## Calculated longitudinal speed of sound and volume per atom of crystals of space group Cmcm

For 19 crystals of space group Cmcm, we calculated longitudinal speed of sound and volume per atom with PBEsol in the unnamed code. The results are in the table.

| crystal | longitudinal speed of sound (km/s) | volume per atom (Å³) |
|---|---|---|
| ThIr | 3.41 | 22.715 |
| Nb3Mo | 5.32 | 16.837 |
| ZrSn2 | 4.50 | 22.409 |
| MgZr2O5 | 7.20 | 13.372 |
| Ni2W | 5.52 | 11.990 |
| RbAg2I3 | 2.02 | 37.122 |
| YBiSeO2 | 4.12 | 17.589 |
| ZrSi2 | 7.38 | 16.307 |
| MgAu2P | 3.23 | 17.914 |
| Ba2SrO3 | 4.52 | 18.747 |
| ZrV2C | 7.25 | 12.496 |
| SrBiIO2 | 3.27 | 22.484 |
| ThAl | 3.79 | 25.854 |
| CoRu | 6.78 | 11.678 |
| CaRuO3 | 7.13 | 10.898 |
| ZrAl2O5 | 8.05 | 11.125 |
| ThGa | 3.77 | 24.733 |
| MgSeO4 | 5.61 | 12.207 |
| ScZnCu | 5.10 | 15.654 |

RbAg2I3 has the largest volume per atom, at 37.122 Å³. CaRuO3 has the smallest volume per atom, at 10.898 Å³. Crystals with a larger volume per atom mostly have a lower longitudinal speed of sound. Not all crystals follow this. ZrSi2 has a larger volume per atom than Ni2W, 16.307 Å³ against 11.990 Å³. Its longitudinal speed of sound, 7.38 km/s, is still higher than the 5.52 km/s of Ni2W. This also happens for ThAl and MgAu2P. ThAl has the larger volume per atom, 25.854 Å³ compared with 17.914 Å³. Still, the longitudinal speed of sound of ThAl is higher, 3.79 km/s compared with 3.23 km/s. For the 3 crystals that contain thorium, the volume per atom averages 24.434 Å³. The remaining crystals average 16.802 Å³.